## Crystals of four elements: maximum atomic spin moment, density and volume per atom

I calculated the maximum atomic spin moment, density and volume per atom of 10 crystals of four elements with PBE, using GPAW, and the values are collected in the table below. Unlike the other columns, the mean atomic mass needs no calculation. The formula determines it.

```
crystal     structure  max. spin moment of an atom (μB)  density (g/cm³)  mean atomic mass (u)  volume per atom (Å³)
Fe2NiRuB2        Fmm2                             2.088             8.39                 48.85                  9.66
ZrHfVO6          P3m1                             1.064             7.40                 46.29                 10.39
Mn4AlInC2       P-6m2                             2.140             6.69                 48.20                 11.97
Co4NiPtRu2       P2/m                             1.789            11.56                 86.46                 12.42
ScFeBi2O6          R3                             3.923             7.52                 61.48                 13.58
MnZnNiSn         P4mm                             3.153             8.23                 74.43                 15.02
SrCoSO           Pmmm                             1.814             4.38                 48.65                 18.45
Ce2Al2SiGe       Imm2                             0.717             5.48                 72.49                 21.98
K2FeCoSe4          C2                             2.751             3.84                 63.61                 27.49
Cs6CdNiO2       P-6m2                             0.834             3.71                100.06                 44.73
```

As far as I can see, density tends to drop as volume per atom rises in this set. I'd point out MnZnNiSn and Mn4AlInC2 as a counterexample. MnZnNiSn has a volume per atom of 15.02 Å³ and Mn4AlInC2 one of 11.97 Å³, while their densities are 8.23 g/cm³ and 6.69 g/cm³, so the density of MnZnNiSn is higher. I should explain why MnZnNiSn is denser than Mn4AlInC2 when its volume per atom is larger. Its mean atomic mass is 74.43 u, compared with 48.20 u for Mn4AlInC2, and that outweighs the extra volume. Co4NiPtRu2 comes out on top in density at 11.56 g/cm³, while Cs6CdNiO2 sits at the bottom with 3.71 g/cm³.

I should add that these calculations say nothing about whether every one of these crystals can be made. Some are known only on paper.